I calculated the volume per atom and density of 10 crystals of space group I422 with PBE. The program used was VASP. The results are collected in the table. The mean atomic mass depends only on the chemical formula. It is therefore not a calculated property.

```
crystal   mean atomic mass (u)  volume per atom (Å³)  density (g/cm³)
Ca4AlO                   33.88                  27.5              2.0
Mg7Se                    31.14                  22.6              2.3
Cs4Zn                   119.40                  83.7              2.4
Na4Au                    57.79                  31.5              3.0
Sc4GeSe                  55.24                  20.8              4.4
Ga2SnSe4                 82.01                  26.4              5.2
GaBiSe4                  99.10                  25.7              6.4
TiPdSe4                  78.36                  18.9              6.9
SnTeO4                   51.72                  12.3              7.0
PtSiGe4                  85.61                  18.0              7.9
```

The largest volume per atom in the table belongs to Cs4Zn (83.7 Å³). The smallest volume per atom belongs to SnTeO4 (12.3 Å³). The density and the volume per atom seem to move in opposite directions. There may be exceptions to this. Comparing Cs4Zn and Ca4AlO shows an exception. The density is higher for Cs4Zn (2.4 g/cm³) than for Ca4AlO (2.0 g/cm³). The volume per atom, however, is larger for Cs4Zn (83.7 Å³) than for Ca4AlO (27.5 Å³). Why is Cs4Zn denser than Ca4AlO, even with its larger volume per atom? The answer lies in the atomic masses. On average the atoms of Cs4Zn weigh 119.40 u. Those of Ca4AlO weigh 33.88 u. The heavier atoms outweigh the extra volume.

We should note a known trend. PBE tends to overestimate volumes slightly. This makes the densities slightly too low.